**Table of band gaps for crystals that contain gallium**

The data set covers 8 crystals that contain gallium. Their band gaps are computed values, from PBEsol calculations run in SIESTA 5.4.2. Before these calculations, all geometries had been optimised using PBE. Mean atomic mass depends only on the formula, so it is listed as given rather than computed.

| crystal | structure | mean atomic mass (u) | band gap (eV) |
|---|---|---|---|
| Al5GaN6 | Cm | 24.1 | 3.6 |
| MgGaInO4 | Imma | 39.0 | 2.0 |
| Ga3InP4 | P-43m | 56.0 | 1.1 |
| Al2GaInSb2As2 | Fmm2 | 79.0 | 0.2 |
| GaIn3Sb2As2 | P3m1 | 100.9 | 0.0 |
| AlGa4In2AuSb8 | Cm | 106.7 | 0.0 |
| TiGa3 | I4/mmm | 64.3 | 0.0 |
| Al2Ga2Cu7 | P-6m2 | 58.0 | 0.0 |

As a rule, though not without exception, a higher mean atomic mass is accompanied by a smaller band gap in this set. The trend does not hold for Al2GaInSb2As2 and Al2Ga2Cu7. Although Al2GaInSb2As2 has the higher mean atomic mass of the two (79.0 u versus 58.0 u), its band gap of 0.2 eV is larger than that of Al2Ga2Cu7 (0.0 eV). Taking only the 3 crystals that contain antimony, the mean band gap comes to 0.1 eV. The other crystals give a mean of 1.3 eV. These calculations do not show whether all of these crystals can be made, and some of them exist only on paper.